The 9 films with (100) faces considered here were each calculated with RPBE, using SIESTA 5.4.2, and their work function, density of states near the Fermi level and net spin moment per atom are collected in the table. All structures were first relaxed using PBEsol, and the present calculations were performed on these relaxed structures.

```
crystal	crystal structure	film	work function (eV)	DOS within 0.2 eV of the Fermi level (states/eV per atom)	net moment per atom (μB)
Mn2FeSn(100)	Ama2	4.2 Å	4.079	0.93	2.303
Mn2Fe2Co(100)	C2/m	17.2 Å	3.500	1.17	1.995
Mn2Sb(100)	P4/nmm	9.7 Å	3.790	1.02	1.677
CoNiRu(100)	P2_1/m	8.7 Å	4.255	1.54	0.812
Ni4Pt(100)	C2/m	10.8 Å	4.439	1.60	0.631
VO2(100)	P4_2/mnm	4.5 Å	5.244	0.38	0.333
NbVO4(100)	I-4m2	7.7 Å	4.247	0.48	0.329
Sr2NbRuO6(100)	I4/m	11.1 Å	3.546	0.30	0.100
TiNbO4(100)	I-4m2	5.9 Å	3.443	0.36	0.040
```

The largest net spin moment per atom in the table belongs to Mn2FeSn(100), with 2.303 μB. At the other end of the range lies TiNbO4(100), with 0.040 μB. On the whole, a larger net spin moment per atom is accompanied by a higher density of states near the Fermi level. Mn2FeSn(100) and Ni4Pt(100) go against this tendency. Mn2FeSn(100) has the larger net spin moment per atom of the two (2.303 μB against 0.631 μB). Yet its density of states near the Fermi level is lower: 0.93 states/eV per atom against 1.60 states/eV per atom.